Calculated Grüneisen parameter, lattice parameter a, linear thermal expansion coefficient at 300 K and transverse speed of sound of crystals of space group Pm-3m that contain bromine

The table below lists the Grüneisen parameter, lattice parameter a, linear thermal expansion coefficient at 300 K and transverse speed of sound of 9 crystals of space group Pm-3m that contain bromine, calculated with PET-OMAD-S in UPET.

| crystal | Grüneisen parameter at 300 K | a (Å) | linear thermal expansion at 300 K (×10⁻⁶/K) | transverse speed of sound (km/s) |
|---|---|---|---|---|
| CsK3Br4 | 1.66 | 6.77 | 42.7 | 1.51 |
| CsRb3Br4 | 1.69 | 6.95 | 40.5 | 1.37 |
| Na4Br3Cl | 1.71 | 5.86 | 41.9 | 2.06 |
| Rb3KBr4 | 1.75 | 6.78 | 43.3 | 1.48 |
| Rb4Br3Cl | 1.77 | 6.78 | 42.9 | 1.50 |
| Li3AgBr4 | 1.77 | 5.53 | 31.9 | 1.83 |
| KNa3Br4 | 1.84 | 6.13 | 44.1 | 1.86 |
| Rb4I3Br | 1.94 | 7.20 | 52.9 | 1.21 |
| Na4I3Br | 2.02 | 6.31 | 51.1 | 1.61 |

Start with the extremes: the lattice parameter a is largest for Rb4I3Br, at 7.20 Å, and smallest for Li3AgBr4, at 5.53 Å. There is a clear tendency in the table. Crystals whose lattice parameter a is larger usually have a transverse speed of sound that is lower. Not every pair follows this. For Na4Br3Cl and Li3AgBr4 the lattice parameter a is 5.86 Å and 5.53 Å, and the transverse speed of sound is 2.06 km/s and 1.83 km/s, so Na4Br3Cl has the larger lattice parameter a but the higher transverse speed of sound. The 4 crystals that contain rubidium have a mean lattice parameter a of 6.93 Å, the others one of 6.12 Å.